The table below lists the elastic constant C33, mean nearest-neighbour distance and elastic constant C11 of 10 crystals of space group P4/mmm, calculated with MACE-MPA-0 in MACE 0.3.16.

```
crystal     C33 (GPa)  mean nearest-neighbour distance (Å)  C11 (GPa)
Ba2ZrSnSe6      68.65                                2.854         82
FePtIr6        531.13                                2.699        534
FeCo6Pt7       306.24                                2.666        423
Ti2MnFe        348.35                                2.565        334
Zn2GaNi3       151.14                                2.508        197
Ca2GaAuO4      143.56                                2.197        214
Li2ZnSeO       138.67                                2.184        112
CaTa3Pb2O9     321.21                                2.173        318
TaVC2          691.00                                2.168        586
LaTi2CuO6      326.65                                2.097        332
```

Looking at the elastic constant C33, Ba2ZrSnSe6 is at the low end of the table with 68.65 GPa and TaVC2 at the high end with 691.00 GPa. The elastic constant C11 mostly rises along with the elastic constant C33. It does not hold for LaTi2CuO6 and FeCo6Pt7. Here the crystal with the higher elastic constant C33, LaTi2CuO6 (326.65 GPa against 306.24 GPa), is also the one whose elastic constant C11 is lower (332 GPa against 423 GPa).